### On the distance to the site's neighbours and change in volume per atom of point defects in crystals that contain magnesium

The table below lists the distance to the site's neighbours and change in volume per atom of 8 point defects in crystals that contain magnesium, all calculated at the PBEsol level with Quantum ESPRESSO.

```
crystal      crystal structure                      defect  mean distance to neighbours (Å)  change in volume (%)
Mg4AsBr3Cl2              P-62m                      25% Cu                             2.53                  -1.7
Mg3ZnCd2Se6                 Cm                     16.7% P                             2.51                  -1.4
MgZn4O5                     Cm                     6.67% N                             1.93                  -0.1
Mg6TeSeS4                   P3                    16.7% Ag                             2.51                   0.3
MgCr2S4                 spinel                      25% Pd                             2.43                   0.5
Mg4CdO5                  I-4m2                       20% N                             2.10                   2.7
RbMgBO3               P6_3/mmc  Ge-doped, cell of 36 atoms                             1.78                   5.0
Mg2V2O7                    P-1                    7.14% As                             1.95                   8.0
```

A larger distance to the site's neighbours tends to go with a smaller change in volume per atom in this table. The tendency does not hold for MgCr2S4 with 25% Pd and MgZn4O5 with 6.67% N. Although the distance to the site's neighbours of MgCr2S4 with 25% Pd is larger (2.43 Å as against 1.93 Å), its change in volume per atom of 0.5 % is larger than the -0.1 % of MgZn4O5 with 6.67% N. Consider MgZn4O5 with 6.67% N and Mg2V2O7 with 7.14% As. Their distances to the site's neighbours are nearly equal, 1.93 Å against 1.95 Å, whereas their changes in volume per atom, -0.1 % against 8.0 %, are not.